# Computed minimum direct gap, effective hole mass and mean nearest-neighbour distance for crystals that contain silver

Using r2SCAN+D3(BJ)-ATM in the unnamed plane-wave code, we calculated the minimum direct gap, effective hole mass and mean nearest-neighbour distance of 7 crystals that contain silver, and the results are collected in the table below. Mean atomic masses come straight from the formulae rather than from the calculations.

| crystal | structure | minimum direct gap (eV) | hole mass (mₑ) | mean nearest-neighbour distance (Å) | mean atomic mass (u) |
|---|---|---|---|---|---|
| MgAg2GeSe4 | I-4 | 1.022 | 0.379 | 2.46 | 79 |
| TaCuAg2Te4 | P-42m | 1.790 | 0.569 | 2.62 | 121 |
| LiAg3O2 | R-3m | 1.176 | 0.583 | 1.91 | 60 |
| AgSbS | Pnma | 0.336 | 0.217 | 2.46 | 87 |
| LaAgSeO | P3m1 | 0.298 | 0.258 | 2.46 | 85 |
| ZnAg2SnS4 | Pmn2_1 | 0.835 | 0.436 | 2.38 | 66 |
| In2Ag2SeS3 | C2 | 0.739 | 0.308 | 2.50 | 78 |

The effective hole mass spans the range from 0.217 mₑ for AgSbS to 0.583 mₑ for LiAg3O2. Where the effective hole mass is larger, the minimum direct gap is usually larger as well. The trend is not without exceptions. The effective hole mass of LiAg3O2 is larger than that of TaCuAg2Te4, 0.583 mₑ compared with 0.569 mₑ, but the minimum direct gap of LiAg3O2 is smaller: 1.176 eV against 1.790 eV. A mean effective hole mass of 0.315 mₑ for the 3 crystals that contain selenium compares with 0.451 mₑ for all the others.